Calculated with r2SCAN+D3(BJ) in GPAW, the effective electron mass, volume per atom and formation energy of 9 crystals that contain boron are collected in the table below. Mean atomic masses were derived from the formulas, not obtained from the calculations.

```
crystal     structure  mean atomic mass (u)  electron mass (mₑ)  volume per atom (Å³)  formation energy (eV/atom)
CsBe2BO3F2        R32                    28               0.505                  13.4                       -3.02
LiBe2BO3F2        R32                    14               0.652                   8.8                       -2.88
Na6B2Se5S          P1                    42               1.486                  22.1                       -1.01
AlBN2            Pmm2                    16               0.476                  11.6                       -0.94
InB5N6          P-62m                    21               0.401                   9.9                       -0.80
Ga3BP4          P-43m                    43               0.269                  17.9                       -0.36
Al2BAs2P        I-4m2                    41               0.374                  18.8                       -0.31
GaB3P4          P-43m                    28               0.256                  13.6                       -0.26
AlBSbAs           R3m                    59               0.329                  20.4                       -0.05
```

Effective electron mass ranges from 0.256 mₑ for GaB3P4 up to 1.486 mₑ for Na6B2Se5S. Crystals with a higher formation energy mostly have a smaller effective electron mass, though not in every case. Against the tendency, Na6B2Se5S shows a higher formation energy than CsBe2BO3F2 (-1.01 eV/atom vs. -3.02 eV/atom), while its effective electron mass is larger (1.486 mₑ vs. 0.505 mₑ). The 3 crystals that contain phosphorus have a mean effective electron mass of 0.300 mₑ. The others average 0.641 mₑ.